This table holds calculated net spin moment per atom and density of states near the Fermi level for 9 crystals of space group R3. The method is PBEsol, the program CP2K 2026.2.

```
crystal     net moment per atom (μB)  DOS within 0.2 eV of the Fermi level (states/eV per atom)
TiFe2BiO6                        0.0                                                       0.75
ScRuBi2O6                        0.1                                                       0.40
LaRuBi2O6                        0.1                                                       0.44
LaInNi2O6                        0.1                                                       0.35
NbCr2AlS6                        0.4                                                       0.38
NbCr2AlSe6                       0.4                                                       0.39
Cr2GaCuSe6                       0.4                                                       0.36
NbCr2AlTe6                       0.5                                                       0.51
Cr2AlCuSe6                       0.5                                                       0.53
```

The net spin moment per atom does not follow the density of states near the Fermi level in any clear way here. In the series NbCr2AlS6 0.38 states/eV per atom, NbCr2AlSe6 0.39 states/eV per atom, NbCr2AlTe6 0.51 states/eV per atom, one element moves down its group and the density of states near the Fermi level rises at each step.